Here 18 crystals that contain titanium are set out with their minimum optical phonon frequency, density, volume per atom and formation energy. None of these figures is measured: each was computed with SevenNet-l3i5 in SevenNet.

```
crystal	min. optical phonon at Γ (cm⁻¹)	density (g/cm³)	volume per atom (Å³)	formation energy (eV/atom)
Ti2AlCu (Pmmm)	126.7	5.11	15.13	-0.2588
Ti6GaAs (P-6m2)	102.3	5.58	16.06	-0.4690
Ti3Sn2Sb2 (C2/m)	67.3	6.58	22.53	-0.3325
Ca2TiSnO6 (Pmm2)	43.6	4.37	13.03	-2.5944
Ti2NbMo3N6 (P3m1)	-41.3	7.59	10.22	-0.7941
Ti4V2MoN7 (R3m)	-45.1	6.10	9.48	-1.3282
HfTi6TaSi8 (Pmm2)	-63.5	5.92	15.28	-0.4934
TiPbSeO2 (Pmm2)	-87.7	6.54	18.58	-1.6919
HfTi2NbO8 (P-4m2)	-104.5	6.40	10.71	-2.8821
TiGe2SnO6 (Pmm2)	-132.1	4.76	14.23	-1.6767
TiFeSb4 (I422)	-140.1	8.06	20.28	-0.1101
TiCd2O4 (Pbam)	-151.0	6.45	12.38	-1.8627
SrTi2PbO6 (I-42m)	-157.3	6.53	12.36	-2.7171
Sr3HfTiO7 (I4mm)	-182.8	5.86	14.19	-3.1683
HfTiRu2O8 (P4mm)	-195.8	7.75	9.93	-1.8961
BaHfTi2O6 (R32)	-197.8	6.76	12.47	-2.8714
Ba2SrTi3O9 (Cmmm)	-204.2	5.60	12.85	-3.1000
Sr3Ti2PbO9 (P4/mmm)	-248.4	5.88	13.37	-2.6015
```

Of all the crystals listed, Ti2AlCu has the highest minimum optical phonon frequency (126.7 cm⁻¹) and Sr3Ti2PbO9 the lowest (−248.4 cm⁻¹). The minimum optical phonon frequency and the formation energy broadly rise together: the crystals with a higher minimum optical phonon frequency are, for the most part, those with a higher formation energy. Compare Ca2TiSnO6 with TiFeSb4. The minimum optical phonon frequency of Ca2TiSnO6 is higher (43.6 cm⁻¹ against −140.1 cm⁻¹), while its formation energy is lower (−2.5944 eV/atom against −0.1101 eV/atom). A further case runs against the trend. For HfTi2NbO8 the minimum optical phonon frequency is −104.5 cm⁻¹ and for HfTiRu2O8 it is −195.8 cm⁻¹, so HfTi2NbO8 has the higher minimum optical phonon frequency. Even so, the formation energy of HfTi2NbO8, −2.8821 eV/atom, is lower than the −1.8961 eV/atom of HfTiRu2O8. Of the crystals listed, 11 contain oxygen. Their mean minimum optical phonon frequency is −147.1 cm⁻¹, against 0.9 cm⁻¹ for the others.

Negative entries in the table of phonon frequencies are to be read as imaginary frequencies, and their presence shows that the structure, as given, is not stable.